Calculated transverse speed of sound, Poisson's ratio, density and minimum optical phonon frequency for crystals of space group Pmm2

Computed values of the transverse speed of sound, Poisson's ratio, density and minimum optical phonon frequency are given for 11 crystals of space group Pmm2. We used PET-OMat-S within UPET 0.3.1.

| crystal | transverse speed of sound (km/s) | Poisson's ratio | density (g/cm³) | min. optical phonon at Γ (cm⁻¹) |
|---|---|---|---|---|
| In4SbAs2P | 2.2 | 0.274 | 5.20 | 42 |
| FeCoNi2B4 | 4.2 | 0.300 | 7.21 | 152 |
| NbFePb2O6 | 1.8 | 0.310 | 7.53 | 35 |
| AlCu4Ag3 | 1.7 | 0.395 | 8.69 | 73 |
| CoNi2Pd | 2.7 | 0.328 | 9.70 | 107 |
| TiWGe2 | 2.5 | 0.329 | 9.84 | 123 |
| Co2Ni3PdRu2 | 2.9 | 0.302 | 10.19 | 117 |
| VRe3P4 | 3.1 | 0.297 | 10.91 | 89 |
| MnCoNi4Pt2 | 2.7 | 0.289 | 12.33 | 95 |
| MnNi4PdPt2 | 2.4 | 0.306 | 12.59 | 89 |
| MnNi4Pt2Ru | 2.6 | 0.295 | 12.63 | 93 |

The transverse speed of sound spans from 1.7 km/s for AlCu4Ag3 to 4.2 km/s for FeCoNi2B4. A higher minimum optical phonon frequency usually goes with a higher transverse speed of sound in this set. TiWGe2 and VRe3P4 form an exception. TiWGe2 leads in minimum optical phonon frequency, with 123 cm⁻¹ against 89 cm⁻¹. Its transverse speed of sound is lower nonetheless, with 2.5 km/s against 3.1 km/s. The results say nothing about whether all of these crystals can be made. Several may exist only on paper.